## Ionisation energy and band gap of films with (11-20) faces

The following table gives calculated ionisation energy and band gap for 10 films with (11-20) faces. The calculations used RPBE and were carried out in SIESTA. Keep in mind that the geometries come from an earlier relaxation with PBEsol.

```json
[
  {"crystal": "NaScO2(11-20)", "crystal structure": "R-3m", "film": "6.3 Å", "ionisation energy (eV)": 4.19, "band gap (eV)": 3.4},
  {"crystal": "MgZn3S4(11-20)", "crystal structure": "P3m1", "film": "9.6 Å", "ionisation energy (eV)": 6.12, "band gap (eV)": 3.3},
  {"crystal": "LaLuY2O6(11-20)", "crystal structure": "P3m1", "film": "5.5 Å", "ionisation energy (eV)": 3.63, "band gap (eV)": 3.1},
  {"crystal": "Li2AlAuAs2(11-20)", "crystal structure": "R3m", "film": "4.3 Å", "ionisation energy (eV)": 4.41, "band gap (eV)": 1.9},
  {"crystal": "GaInAs2(11-20)", "crystal structure": "R3m", "film": "4.2 Å", "ionisation energy (eV)": 4.96, "band gap (eV)": 1.8},
  {"crystal": "AlIn3P4(11-20)", "crystal structure": "P3m1", "film": "10.2 Å", "ionisation energy (eV)": 5.16, "band gap (eV)": 1.6},
  {"crystal": "AlIn2AsP2(11-20)", "crystal structure": "P3m1", "film": "8.2 Å", "ionisation energy (eV)": 5.10, "band gap (eV)": 1.4},
  {"crystal": "Cd3Se2S(11-20)", "crystal structure": "P-3m1", "film": "3.9 Å", "ionisation energy (eV)": 5.08, "band gap (eV)": 1.2},
  {"crystal": "MgGeN2(11-20)", "crystal structure": "P3m1", "film": "8.0 Å", "ionisation energy (eV)": 4.53, "band gap (eV)": 0.8},
  {"crystal": "GeTe(11-20)", "crystal structure": "R3m", "film": "8.3 Å", "ionisation energy (eV)": 4.30, "band gap (eV)": 0.6}
]
```

There is no clear connection here between band gap and ionisation energy. The ionisation energy spans a range from 3.63 eV for LaLuY2O6(11-20) up to 6.12 eV for MgZn3S4(11-20).